# Calculated effective electron mass, band gap and effective hole mass of crystals of four elements

Using LDA in GPAW 26.7.0, we obtained the effective electron mass, band gap and effective hole mass of 18 crystals of four elements. The table shows them. Structural relaxation was done separately, with r2SCAN. The mean atomic mass is not a calculated result. It follows from the formula.

| crystal | structure | electron mass (mₑ) | mean atomic mass (u) | band gap (eV) | hole mass (mₑ) |
|---|---|---|---|---|---|
| Ga3InAsP3 | Cm | 0.1 | 61.48 | 0.783 | 0.14 |
| MgZnCd3Te5 | Cm | 0.1 | 106.49 | 0.804 | 0.18 |
| AlGa2InP4 | Amm2 | 0.2 | 50.64 | 1.187 | 0.23 |
| AlGaCdTe4 | I-4 | 0.1 | 102.79 | 1.383 | 0.28 |
| MgCdSi2P4 | I-4 | 0.4 | 39.60 | 1.416 | 0.33 |
| Mg5Hg3SeS7 | P3m1 | 0.1 | 64.17 | 0.562 | 0.35 |
| Al3In2As4P | Cm | 0.1 | 64.12 | 0.821 | 0.38 |
| MgZnSeS | P3m1 | 0.2 | 50.18 | 1.599 | 0.38 |
| Cs2AgSbCl6 | Fm-3m | 0.3 | 70.81 | 1.134 | 0.40 |
| Be3Cd3SeS5 | P3m1 | 0.2 | 50.29 | 1.437 | 0.51 |
| MgSn2TeO6 | Fm-3m | 0.5 | 48.53 | 2.063 | 0.55 |
| LuAlGa2Se6 | R3 | 0.1 | 81.52 | 0.358 | 0.76 |
| AlAg2BS4 | I-4 | 0.2 | 47.72 | 1.840 | 0.86 |
| HfTi2SiC4 | P3m1 | 0.6 | 43.79 | 0.674 | 1.40 |
| ScAlGa2O6 | R3 | 0.4 | 30.74 | 3.613 | 1.97 |
| YAl2GaN4 | Pm | 0.3 | 33.58 | 2.112 | 2.35 |
| CaCdBi4O12 | Pm | 0.6 | 65.58 | 0.337 | 2.72 |
| Mg2GeSnO6 | Cc | 0.4 | 33.59 | 2.021 | 4.41 |

For effective hole mass, Mg2GeSnO6 stands at the top with 4.41 mₑ. Ga3InAsP3 stands at the bottom with 0.14 mₑ. The effective hole mass largely follows the effective electron mass. Crystals with a larger effective electron mass mostly show a larger effective hole mass. Compare MgCdSi2P4 with LuAlGa2Se6. The effective electron mass of MgCdSi2P4 is larger, at 0.4 mₑ against 0.1 mₑ. But its effective hole mass is smaller, at 0.33 mₑ against 0.76 mₑ. The 4 crystals that contain oxygen have a mean effective hole mass of 2.41 mₑ. The others have a mean of 0.61 mₑ.